The following 14 crystals that contain oxygen are listed with their density of states near the Fermi level, formation energy and degree of spin polarisation near the Fermi level, as calculated in VASP 6.6.1 with PBEsol.

<table>
<tr><th>crystal</th><th>DOS within 0.2 eV of the Fermi level (states/eV per atom)</th><th>formation energy (eV/atom)</th><th>degree of spin polarisation (%)</th></tr>
<tr><td>CdCu4O5 (Cm)</td><td>0.929</td><td>−0.5568</td><td>2.14</td></tr>
<tr><td>AlFeAs2O6 (C2/m)</td><td>0.302</td><td>−1.3653</td><td>61.92</td></tr>
<tr><td>ErNbO2 (R-3m)</td><td>1.727</td><td>−2.3192</td><td>75.41</td></tr>
<tr><td>SrRuO3 (P4/mbm)</td><td>0.493</td><td>−1.9038</td><td>30.44</td></tr>
<tr><td>BaHfFe2O6 (R32)</td><td>0.448</td><td>−2.1271</td><td>60.71</td></tr>
<tr><td>NaFeO2 (R-3m)</td><td>0.693</td><td>−1.3876</td><td>0.33</td></tr>
<tr><td>LaFeO3 (Imma)</td><td>0.546</td><td>−2.5123</td><td>64.42</td></tr>
<tr><td>Mn3CoO4 (R-3m)</td><td>0.711</td><td>−1.0833</td><td>6.68</td></tr>
<tr><td>LuScNiO4 (I4mm)</td><td>0.211</td><td>−2.5164</td><td>52.25</td></tr>
<tr><td>Sm2CuO4 (I4/mmm)</td><td>1.633</td><td>−2.5244</td><td>95.06</td></tr>
<tr><td>FeRuSb2O6 (Cm)</td><td>0.661</td><td>−1.0845</td><td>35.04</td></tr>
<tr><td>TiNbSn2O6 (P4/mmm)</td><td>0.268</td><td>−2.1855</td><td>4.92</td></tr>
<tr><td>MgFeO2 (P4/mmm)</td><td>0.450</td><td>−1.6693</td><td>59.04</td></tr>
<tr><td>La2GaRuO6 (I4/m)</td><td>0.464</td><td>−2.4790</td><td>92.56</td></tr>
</table>

The density of states near the Fermi level of ErNbO2, 1.727 states/eV per atom, is the highest in the table. That of LuScNiO4, 0.211 states/eV per atom, is the lowest. In this table, formation energy does not follow density of states near the Fermi level in any clear way.